**Density and volume per atom across crystals of the CdI2 type**

For 11 crystals of the CdI2 type, the table gives the density and volume per atom as rev-vdW-DF2 calculations in VASP 6.6.1 yield them. Unlike the other columns, the mean atomic mass needs no calculation, since the formula fixes it.

| crystal | mean atomic mass (u) | density (g/cm³) | volume per atom (Å³) |
|---|---|---|---|
| SnS2 | 60.94 | 4.373 | 23.14 |
| HfS2 | 80.87 | 6.096 | 22.03 |
| TaS2 | 81.69 | 7.098 | 19.11 |
| ZrSe2 | 83.06 | 5.477 | 25.18 |
| PtS2 | 86.40 | 7.909 | 18.14 |
| SnSe2 | 92.22 | 5.831 | 26.26 |
| FeI2 | 103.21 | 5.632 | 30.43 |
| TaSe2 | 112.96 | 8.613 | 21.78 |
| PdTe2 | 120.54 | 8.100 | 24.71 |
| HfTe2 | 144.56 | 8.072 | 29.74 |
| PtTe2 | 150.09 | 9.954 | 25.04 |

- Of all entries, PtTe2 shows the highest density (9.954 g/cm³), while SnS2 shows the lowest (4.373 g/cm³).
- The density and the mean atomic mass mostly rise together in this table.
- Compare TaS2 with FeI2: the density of TaS2, 7.098 g/cm³, exceeds that of FeI2, 5.632 g/cm³, yet the mean atomic mass of TaS2, 81.69 u, is lower than the 103.21 u of FeI2.
- The volume per atom explains why FeI2 is less dense than TaS2 although its atoms are heavier: 30.43 Å³ for FeI2, against 19.11 Å³ for TaS2.
- We also find the reverse behaviour for HfS2 and ZrSe2: the density of HfS2 (6.096 g/cm³) is higher than that of ZrSe2 (5.477 g/cm³), but the mean atomic mass of HfS2 (80.87 u) is lower than that of ZrSe2 (83.06 u).
- The lower density of ZrSe2 compared with HfS2 comes from a larger volume per atom: 25.18 Å³, against 22.03 Å³. This outweighs the heavier atoms of ZrSe2.